## Crystals that contain phosphorus: band gaps

For this table we took 7 crystals that contain phosphorus and ran TASK calculations in GPAW to get their band gaps. We did not relax the structures in these runs. That had been done beforehand with LDA. We did not compute the mean atomic mass. We just read it off the chemical formula.

\begin{tabular}{lrrr}
\hline
crystal & structure & mean atomic mass (u) & band gap (eV) \\
\hline
GaAlP2 & Pmc2\_1 & 40 & 2.20 \\
Na3PS4 & P-42\_1c & 29 & 3.27 \\
AlInP2 & Pmc2\_1 & 51 & 2.27 \\
ScGa2PO7 & Cm & 30 & 6.17 \\
Al2GaInP4 & Pm & 45 & 2.11 \\
GaB2PN2 & P3m1 & 25 & 0.97 \\
Ga3PO7 & R3m & 32 & 5.65 \\
\hline
\end{tabular}

We looked for a link between band gap and mean atomic mass and, for these crystals, did not find a clear one. We grouped together the 3 crystals that contain aluminium. Their band gap averaged 2.19 eV, while the other crystals averaged 4.01 eV.